# The substitution energy and density of states near the Fermi level of copper-doped crystals

The table below holds the substitution energy and density of states near the Fermi level of 9 copper-doped crystals, obtained from PBEsol calculations performed in GPAW.

\begin{tabular}{lrrrr}
\hline
crystal & crystal structure & defect & substitution energy (eV) & DOS within 0.4 eV of the Fermi level (states/eV per atom) \\
\hline
LiC6 & P6/mmm & Cu-doped, −3\% biaxial strain in the (0001) plane, cell of 42 atoms & 2.710 & 0.162 \\
CoNiSi4 & R-3m & Cu-doped, cell of 24 atoms & 1.785 & 0.193 \\
MgScB4 & Pmmm & Cu-doped, cell of 24 atoms & 1.284 & 0.211 \\
NiPdSiGe & P2\_1 & Cu-doped, cell of 32 atoms & 0.981 & 0.345 \\
Ru2SiGe & P4/mmm & Cu-doped, cell of 32 atoms & 0.589 & 0.276 \\
Li11Mg & P-6m2 & Cu-doped, cell of 48 atoms & 0.442 & 0.437 \\
Au & bcc & Cu-doped, cell of 32 atoms & 0.027 & 0.278 \\
LuZnInNi & F-43m & Cu-doped, cell of 32 atoms & -0.017 & 0.456 \\
MnAu & CsCl type & Cu-doped, cell of 32 atoms & -0.368 & 0.615 \\
\hline
\end{tabular}

With 0.615 states/eV per atom, Cu-doped MnAu shows the highest density of states near the Fermi level. Cu-doped LiC6 shows the lowest, with 0.162 states/eV per atom. In most cases, the density of states near the Fermi level is lower where the substitution energy is higher. Compared with Cu-doped Ru2SiGe, Cu-doped NiPdSiGe has a higher substitution energy, 0.981 eV against 0.589 eV, and nevertheless a higher density of states near the Fermi level, 0.345 states/eV per atom against 0.276 states/eV per atom. Each defect is neutral. The reference for exchanged atoms is the corresponding pure element.